# Calculated surface energy, work function, density of states near the Fermi level and mean nearest-neighbour distance of films that contain titanium

The following table contains calculated surface energy, work function, density of states near the Fermi level and mean nearest-neighbour distance for 14 films that contain titanium. The calculations used PBEsol as implemented in GPAW 26.7.0.

| crystal | crystal structure | film | surface energy (J/m²) | work function (eV) | DOS within 0.2 eV of the Fermi level (states/eV per atom) | mean nearest-neighbour distance (Å) |
|---|---|---|---|---|---|---|
| LiTiS2(10-10) | P-3m1 | 14.7 Å | 0.717 | 4.64 | 0.51 | 2.42 |
| TiPtGe2(010) | Pmc2_1 | 19.3 Å | 1.539 | 4.88 | 0.67 | 2.53 |
| Ti2CN(010) | Cmmm | 17.0 Å | 1.624 | 3.58 | 0.28 | 2.08 |
| Ti2SiGe(010) | P-6m2 | 7.0 Å | 1.729 | 3.46 | 1.08 | 2.44 |
| TiNbSi3Ge(100) | C2 | 8.4 Å | 2.043 | 4.35 | 0.57 | 2.57 |
| TiTaC2(110) | P4/mmm | 4.4 Å | 2.051 | 3.65 | 0.36 | 2.13 |
| TiTaSi4(010) | Amm2 | 3.5 Å | 2.235 | 4.71 | 0.98 | 2.48 |
| TiNbRu2(110) | P4/mmm | 6.5 Å | 2.557 | 4.61 | 0.79 | 2.62 |
| TiRu(110) | CsCl type | 6.5 Å | 2.841 | 4.67 | 0.75 | 2.59 |
| Ti2N(001) | rutile | 4.5 Å | 2.914 | 3.52 | 1.09 | 1.95 |
| TiN(110) | rock salt | 6.0 Å | 3.047 | 3.33 | 0.52 | 2.01 |
| TiB(001) | Pnma | 9.1 Å | 3.401 | 3.72 | 0.73 | 2.01 |
| TiW4(100) | C2/m | 12.8 Å | 3.695 | 4.50 | 0.69 | 2.62 |
| Hf4TiC5(100) | C2/m | 9.3 Å | 4.295 | 3.82 | 0.50 | 2.15 |

Crystals with a larger work function generally have a larger mean nearest-neighbour distance as well. TiTaSi4(010) and TiW4(100) are one exception. TiTaSi4(010) has the larger work function of the two, 4.71 eV compared with 4.50 eV, while its mean nearest-neighbour distance, 2.48 Å, is smaller than that of TiW4(100), 2.62 Å.

The 3 crystals in the table that contain nitrogen differ in mean work function from the others: 3.48 eV compared with 4.27 eV. The work function is largest for TiPtGe2(010), at 4.88 eV, and smallest for TiN(110), at 3.33 eV. Although their work function is almost equal, 3.46 eV for Ti2SiGe(010) and 3.52 eV for Ti2N(001), the two differ clearly in mean nearest-neighbour distance: 2.44 Å against 1.95 Å.